Values of lattice parameter a and density in crystals of the CsCl type

What follows is a table of lattice parameter a and density for 7 crystals of the CsCl type, computed with revPBE+D3(BJ) in the unnamed code. The mean atomic mass column did not need any calculation, since it comes straight from the chemical formula.

```
crystal  mean atomic mass (u)  a (Å)  density (g/cm³)
PbTe                      167  3.914             9.27
HfPd                      142  3.284            13.37
TiCo                       53  2.926             7.08
TiNi                       53  2.950             6.90
AlNi                       43  2.840             6.21
NaCl                       29  3.437             2.39
LiO                        11  2.441             2.62
```

On the whole, the mean atomic mass goes up with the density: where the density is higher, the mean atomic mass is mostly higher too. Compare HfPd with PbTe: the density is 13.37 g/cm³ for HfPd and 9.27 g/cm³ for PbTe, so HfPd has the higher density. Even so, its mean atomic mass of 142 u is lower than the 167 u of PbTe. It may look odd that PbTe is less dense than HfPd when its atoms are heavier. The explanation is that they take up more room, 29.98 Å³ per atom against 17.70 Å³. Density is mean atomic mass over volume per atom, so the extra volume more than makes up for the extra mass. HfPd has the highest density in the table, at 13.37 g/cm³. The lowest density belongs to NaCl, at 2.39 g/cm³.